Crystals of three elements: effective hole mass, volume per atom and density

For 11 crystals of three elements, the effective hole mass, volume per atom and density were calculated with PBEsol in SIESTA. The values are given below.

| crystal | structure | hole mass (mₑ) | volume per atom (Å³) | density (g/cm³) |
|---|---|---|---|---|
| ScInN2 | P-4m2 | 1.108 | 15.002 | 5.2 |
| NbInS4 | I-4 | 0.934 | 26.212 | 3.5 |
| YTaO4 | P2_1 | 1.797 | 11.715 | 7.9 |
| Sr2CaO3 | P-3m1 | 0.800 | 15.786 | 4.6 |
| Li9P2N | R-3m | 0.936 | 16.711 | 1.1 |
| AlInO3 | Imma | 1.508 | 10.059 | 6.3 |
| ScInS3 | Cm | 1.129 | 21.460 | 4.0 |
| Si3Pb2C5 | C2 | 0.591 | 13.109 | 7.1 |
| ScGaO3 | R3c | 1.957 | 10.698 | 5.1 |
| NaSbN2 | R-3m | 1.666 | 12.922 | 5.6 |
| Ge2Bi2S5 | Cm | 0.356 | 24.200 | 5.5 |

Where the effective hole mass is larger, the volume per atom is mostly smaller. Against the tendency, the volume per atom of ScInS3 is larger than that of Si3Pb2C5 (21.460 Å³ against 13.109 Å³), although ScInS3 has the larger effective hole mass (1.129 mₑ against 0.591 mₑ). For NbInS4 and Li9P2N, the effective hole masses nearly coincide at 0.934 mₑ and 0.936 mₑ, whereas the volume per atom is 26.212 Å³ for NbInS4 and 16.711 Å³ for Li9P2N. A mean effective hole mass of 1.516 mₑ is found for the 4 crystals that contain oxygen, against 0.960 mₑ for the rest. The effective hole mass ranges from 0.356 mₑ for Ge2Bi2S5 to 1.957 mₑ for ScGaO3.